The following 12 crystals that contain oxygen were calculated with PW91 in VASP, and the table gives their effective electron mass and band gap. The input structures were relaxed with r2SCAN prior to this work. The column of mean atomic mass is included for reference and is determined by composition alone.

```
crystal,structure,electron mass (mₑ),mean atomic mass (u),band gap (eV)
Sr2NbAlO6,P4/mmm,0.412,39,0.53
K2NbBiO6,Fm-3m,0.248,48,0.55
KNaNbBiO6,F-43m,0.257,46,0.75
AgNbO3,Fd-3m,0.427,50,0.86
Na2NbBiO6,Fm-3m,0.264,44,0.96
Hf2TiO6,P-3m1,1.999,56,1.81
Zn2SiSnO6,R3,0.265,37,2.50
Y2Zr2O7,Fd-3m,0.729,43,2.90
LaScO3,C2/m,1.076,46,3.02
LaY3Zr4O14,R-3m,0.759,45,3.17
SrCaZr2O6,P4/mmm,0.509,41,3.34
LaYZr2O7,Imma,0.803,47,3.43
```

At the upper end of the effective electron mass range is Hf2TiO6 with 1.999 mₑ. At the lower end is K2NbBiO6 with 0.248 mₑ. The band gap and the effective electron mass broadly rise together: a larger band gap usually comes with a larger effective electron mass. The tendency does not hold for SrCaZr2O6 compared with Hf2TiO6. With a larger band gap (3.34 eV, against 1.81 eV for Hf2TiO6), SrCaZr2O6 has a smaller effective electron mass, 0.509 mₑ against 1.999 mₑ.

These calculations do not establish whether all of these crystals can be made. Some exist only on paper.